Calculations with PBEsol in Quantum ESPRESSO gave the defect formation energy and maximum shift of a host atom of 13 point defects in crystals that contain zinc, which are collected in the table.

\begin{tabular}{lrrrr}
\hline
crystal & crystal structure & defect & defect formation energy (eV) & max. shift of a host atom (Å) \\
\hline
Sr4MgZnN4 & Cmmm & N vacancy (next to 1 Mg), cell of 29 atoms & 1.31 & 0.168 \\
ZnGeN2 & R3m & Ge-on-Zn antisite, cell of 28 atoms & 0.91 & 0.105 \\
HfZn2 & cubic Laves & Hf vacancy, cell of 23 atoms & 0.99 & 0.195 \\
Ti3Zn3N & Fd-3m & Ti vacancy, cell of 27 atoms & 3.46 & 0.089 \\
ZrZnNi4 & F-43m & Zn-on-Ni antisite, cell of 24 atoms & 0.38 & 0.067 \\
ZnO & rock salt & O vacancy, cell of 31 atoms & 1.43 & 0.071 \\
Zn3BeO4 & I-42m & Zn vacancy (site 1 of 2), cell of 31 atoms & 4.98 & 0.216 \\
ZrZn & CsCl type & O interstitial, cell of 33 atoms & -3.71 & 0.412 \\
ZnCu2 & I4/mmm & O interstitial, cell of 28 atoms & 0.11 & 0.223 \\
ZnPt3O6 & Cmmm & H interstitial, cell of 31 atoms & 0.36 & 0.089 \\
Zn3CdSeS3 & P3m1 & Se vacancy, cell of 31 atoms & 1.23 & 0.551 \\
ZnAl2O4 & spinel & O vacancy, cell of 27 atoms & 5.84 & 0.458 \\
MgZnSn2O6 & R3 & Sn-on-Zn antisite, cell of 40 atoms & 1.77 & 0.240 \\
\hline
\end{tabular}

The largest maximum shift of a host atom in the table is that of the Se vacancy in Zn3CdSeS3, at 0.551 Å, and the smallest is that of the Zn-on-Ni antisite in ZrZnNi4, at 0.067 Å. No clear connection between the defect formation energy and the maximum shift of a host atom is apparent in these data.

All defects are taken as neutral. Their energies are given for exchange of atoms with the pure elements.